Crystals that contain cobalt: calculated Young's modulus, mean nearest-neighbour distance and elastic constant C11

Here we gather the calculated Young's modulus, mean nearest-neighbour distance and elastic constant C11 of 12 crystals that contain cobalt. Every value was obtained with SevenNet-0 using SevenNet.

| crystal | structure | Young's modulus (GPa) | mean nearest-neighbour distance (Å) | C11 (GPa) |
|---|---|---|---|---|
| CoNi2Sn6 | P-3m1 | 55.98 | 2.691 | 109 |
| SrCaCo8Sn4 | I422 | 55.45 | 2.555 | 110 |
| FeCoNi2 | F-43m | 109.68 | 2.425 | 142 |
| Co2IrSi6 | I4/mmm | 62.79 | 2.349 | 174 |
| ZnCo3Si5 | P3m1 | 29.63 | 2.304 | 176 |
| Fe2Co5Cu3 | P3m1 | 109.04 | 2.463 | 179 |
| ScHfCo4 | F-43m | 117.62 | 2.560 | 194 |
| Co3Pd | P-6m2 | 158.83 | 2.496 | 261 |
| TaNbCo4 | F-43m | 151.49 | 2.517 | 262 |
| Ga5Co2Ru3 | R-3m | 154.85 | 2.518 | 264 |
| ZnFeCo2 | P4/mmm | 151.87 | 2.472 | 292 |
| NbCo2Ru | P4/mmm | 155.34 | 2.612 | 298 |

The Young's modulus ranges from 29.63 GPa for ZnCo3Si5 up to 158.83 GPa for Co3Pd, so these two crystals mark the lowest and the highest Young's modulus in the table. The table suggests that the Young's modulus follows the elastic constant C11 in the same direction, so that a higher elastic constant C11 generally goes along with a higher Young's modulus. ZnFeCo2 and Co3Pd run against this tendency. ZnFeCo2 has the higher elastic constant C11 (292 GPa against 261 GPa), while its Young's modulus of 151.87 GPa is lower than the 158.83 GPa of Co3Pd.